Crystals that contain lithium and their computed band gap and effective hole mass

For 6 crystals that contain lithium, we calculated band gap and effective hole mass with PBE as implemented in CP2K, and the results are collected below.

| crystal | band gap (eV) | hole mass (mₑ) |
|---|---|---|
| LiZnAs (half-Heusler) | 0.483 | 0.09 |
| Li9Bi2Sb (Immm) | 0.333 | 0.22 |
| Li3InO2 (R-3m) | 0.850 | 1.46 |
| Li2AlInSe4 (I-4) | 2.053 | 0.55 |
| LiZnAsO4 (I-4) | 2.936 | 3.21 |
| Li2NbVO6 (R-3) | 1.298 | 2.02 |

At one end of the band gap range we find LiZnAsO4 with 2.936 eV, and at the other end Li9Bi2Sb with 0.333 eV. As a rule, crystals with a larger band gap here also have a larger effective hole mass, though not every pair follows it. Look at LiZnAs and Li9Bi2Sb to see that the rule is not strict: LiZnAs has a larger band gap (0.483 eV against 0.333 eV), but a smaller effective hole mass (0.09 mₑ against 0.22 mₑ).

Band gaps calculated with PBE are usually smaller than measured ones. A word of caution: some of these crystals exist only on paper. Calculations of this kind don't show whether all of them can be made.